# Computed mean nearest-neighbour distance and surface energy for films that contain oxygen

For 16 films that contain oxygen, the table gives the mean nearest-neighbour distance and surface energy, all calculated in UPET 0.3.1 at the PET-OMat-S level.

```
crystal          crystal structure    film  mean nearest-neighbour distance (Å)  surface energy (J/m²)
LiAlO2(11-20)                 R-3m   7.0 Å                               1.8794                   2.01
ZnAlInO4(11-20)                R3m   6.6 Å                               1.9171                   1.02
CaSc2ZrO6(010)              P2_1/c   7.7 Å                               2.0346                   0.74
Bi2SeO2(101)                I4/mmm  11.1 Å                               2.3774                   0.37
MgWO4(001)                    P2/c   4.9 Å                               1.8335                   0.99
Ta2CoO6(001)              P4_2/mnm   9.0 Å                               1.8893                   1.76
ZrO2(010)                   P2_1/c   7.8 Å                               2.0343                   2.19
TiCrO4(010)                   Cmmm   9.7 Å                               1.8996                   0.48
TiWO4(001)                 P-42_1m  11.6 Å                               1.9504                   2.11
SrBiClO2(100)                 Cmcm   8.5 Å                               2.4178                   0.87
MoPbO4(001)                 I4_1/a   6.0 Å                               1.8970                   0.16
Na2SO4(001)                   Fddd  12.3 Å                               1.7402                   0.31
BiVO4(001)                  I4_1/a  11.6 Å                               1.8505                   0.32
MgZnCuO3(11-20)               P3m1   9.6 Å                               1.9224                   0.90
Mg3Cd2O5(010)                 Immm   8.9 Å                               2.1759                   0.60
TiVO4(010)                    Cmmm   6.5 Å                               1.8648                   0.36
```

There is no clear connection between the mean nearest-neighbour distance and the surface energy for these crystals. Although the mean nearest-neighbour distance of Ta2CoO6(001) (1.8893 Å) is close to that of TiVO4(010) (1.8648 Å), the surface energy is quite different: 1.76 J/m² for Ta2CoO6(001) and 0.36 J/m² for TiVO4(010).